**Films with (100) faces: density of states near the Fermi level, work function and surface energy**

The following table holds calculated density of states near the Fermi level, work function and surface energy for 13 films with (100) faces. VASP 6.6.1 was used with PBEsol for all of them.

<table>
<tr><th>crystal</th><th>crystal structure</th><th>film</th><th>DOS within 0.2 eV of the Fermi level (states/eV per atom)</th><th>work function (eV)</th><th>surface energy (J/m²)</th></tr>
<tr><td>ZrHfC2(100)</td><td>P4/nmm</td><td>8.2 Å</td><td>0.42</td><td>3.68</td><td>3.7</td></tr>
<tr><td>Zr2Hf3TiN6(100)</td><td>C2/m</td><td>4.7 Å</td><td>0.63</td><td>3.40</td><td>3.0</td></tr>
<tr><td>MoSiGe(100)</td><td>Pnma</td><td>12.4 Å</td><td>0.43</td><td>4.98</td><td>2.3</td></tr>
<tr><td>ZrCuSi2(100)</td><td>P4/nmm</td><td>3.7 Å</td><td>0.66</td><td>4.69</td><td>1.9</td></tr>
<tr><td>NiPdGe2(100)</td><td>Pmn2_1</td><td>8.8 Å</td><td>0.49</td><td>4.69</td><td>1.5</td></tr>
<tr><td>LaScGe(100)</td><td>I4/mmm</td><td>8.6 Å</td><td>1.51</td><td>3.00</td><td>1.2</td></tr>
<tr><td>CoPtSiGe(100)</td><td>P2_1</td><td>4.8 Å</td><td>0.78</td><td>4.87</td><td>0.9</td></tr>
<tr><td>GaNiIrBi(100)</td><td>Pmn2_1</td><td>3.9 Å</td><td>0.61</td><td>4.04</td><td>0.9</td></tr>
<tr><td>Si5Ge3C2(100)</td><td>I-4m2</td><td>3.6 Å</td><td>0.19</td><td>4.48</td><td>0.9</td></tr>
<tr><td>Ba3Al2Si2(100)</td><td>Immm</td><td>6.4 Å</td><td>0.64</td><td>2.67</td><td>0.8</td></tr>
<tr><td>BaZn2Sn2(100)</td><td>P4/nmm</td><td>4.7 Å</td><td>0.39</td><td>3.46</td><td>0.7</td></tr>
<tr><td>VS2(100)</td><td>rutile</td><td>14.2 Å</td><td>0.80</td><td>5.76</td><td>0.5</td></tr>
<tr><td>InHg2(100)</td><td>I4/mmm</td><td>3.7 Å</td><td>0.56</td><td>4.00</td><td>0.5</td></tr>
</table>

There is no clear link between the work function and the surface energy in this set. The largest work function in the table belongs to VS2(100), at 5.76 eV. The smallest belongs to Ba3Al2Si2(100), at 2.67 eV.